**Lattice parameter a, Young's modulus and entropy at 298 K for a set of crystals of the Cu3Au type**

The following table contains the lattice parameter a, Young's modulus and entropy at 298 K of 8 crystals of the Cu3Au type. All values are calculated, using PBEsol in VASP.

| crystal | a (Å) | Young's modulus (GPa) | entropy at 298 K (J/(K·mol of atoms)) |
|---|---|---|---|
| LiCu3 | 3.58 | 116 | 28 |
| Ir3Ru | 3.82 | 621 | 33 |
| CuPd3 | 3.81 | 166 | 34 |
| LiAg3 | 3.99 | 81 | 36 |
| PdIr3 | 3.84 | 414 | 37 |
| PtIr3 | 3.85 | 487 | 37 |
| LiAu3 | 3.98 | 97 | 39 |
| CuAu3 | 3.97 | 102 | 45 |

- Of the crystals in the table, CuAu3 has the highest entropy at 298 K (45 J/(K·mol of atoms)) and LiCu3 the lowest (28 J/(K·mol of atoms)).
- Crystals with a larger lattice parameter a tend to have a higher entropy at 298 K as well.
- Comparing LiAg3 with CuAu3 gives a counterexample. The lattice parameter a is larger for LiAg3 (3.99 Å against 3.97 Å), while the entropy at 298 K is lower (36 J/(K·mol of atoms) against 45 J/(K·mol of atoms)).
- Along LiCu3 28 J/(K·mol of atoms), LiAg3 36 J/(K·mol of atoms), LiAu3 39 J/(K·mol of atoms), where a single element moves down its group, each step brings a larger value of the entropy at 298 K.